### Calculated change in volume per atom and distance to the site's neighbours in point defects in crystals that contain iridium

Each row holds one of 10 point defects in crystals that contain iridium. The columns give change in volume per atom and distance to the site's neighbours. The values come from calculations with PET-MAD-S 1.6 in UPET 0.3.1.

| crystal | crystal structure | defect | change in volume (%) | mean distance to neighbours (Å) |
|---|---|---|---|---|
| Ir2Se3 | Pbcn | 6.25% Co | −0.69 | 2.448 |
| ScIr2 | cubic Laves | Hf-doped, cell of 24 atoms | −0.02 | 3.081 |
| PdIrGe | P-62m | As-doped, cell of 27 atoms | 0.14 | 2.656 |
| AlIr | CsCl type | 3.12% Ge | 0.17 | 2.595 |
| Pt7Ir | Cmmm | Ag-doped, cell of 32 atoms | 0.75 | 2.811 |
| Ti2PtIrSi4 | Pm | Hf-doped, cell of 32 atoms | 0.97 | 2.659 |
| LaGa2PtIr | Cmme | Sn-doped, cell of 30 atoms | 1.31 | 2.636 |
| RhIr3O8 | Cmmm | In-doped, cell of 24 atoms | 2.63 | 2.092 |
| IrO2 | Pa-3 | 6.25% P | 4.17 | 2.044 |
| IrS2 | Pa-3 | 25% Sb | 12.71 | 2.701 |

Across this table, knowing the distance to the site's neighbours of a crystal says little about its change in volume per atom. The distance to the site's neighbours ranges from 2.044 Å for IrO2 with 6.25% P to 3.081 Å for Hf-doped ScIr2.